## On the lattice parameter a and density of crystals with the rock-salt structure

Calculations with SevenNet 0.13.0 at the SevenNet-0 level furnish the lattice parameter a and density of the 10 crystals with the rock-salt structure collected in the following table. Unlike the other columns, the mean atomic mass is fixed by the formula alone and was not calculated.

| crystal | mean atomic mass (u) | a (Å) | density (g/cm³) |
|---|---|---|---|
| SrTe | 107.61 | 6.7278 | 4.7 |
| InTe | 121.21 | 6.3053 | 6.4 |
| SrSe | 83.30 | 6.3025 | 4.4 |
| SrS | 59.84 | 6.0646 | 3.6 |
| GdP | 94.11 | 5.7261 | 6.7 |
| SnP | 74.84 | 5.5910 | 5.7 |
| InP | 72.90 | 5.5317 | 5.7 |
| VSi | 39.51 | 4.9017 | 4.5 |
| NiO | 37.35 | 4.2225 | 6.6 |
| VN | 32.47 | 4.1261 | 6.1 |

There is a general tendency for the mean atomic mass to be higher in those crystals whose lattice parameter a is larger. Compare SrS with SnP. With 6.0646 Å against 5.5910 Å, SrS has a larger lattice parameter a, yet its mean atomic mass of 59.84 u is lower than the 74.84 u of SnP. No crystal in the table exceeds SrTe in lattice parameter a (6.7278 Å), and none falls below VN (4.1261 Å).